The table lists the volume per atom and density of 9 elemental crystals, calculated with MS-PBEl in VASP.

```
crystal  structure  volume per atom (Å³)  density (g/cm³)
Ge         diamond                23.070              5.2
V              bcc                13.378              6.3
Mo             bcc                15.613             10.2
Ag             fcc                17.174             10.4
Ru             bcc                13.895             12.1
Ru             hcp                13.443             12.5
W              bcc                15.771             19.4
Pt            R-3m                14.968             21.6
Pt             fcc                14.902             21.7
```

The values gave no indication of a clear link between the volume per atom and the density. Density was obtained as the mean atomic mass divided by the volume per atom. With mass in u and volume in Å³, the quotient was multiplied by 1.6605 to give g/cm³.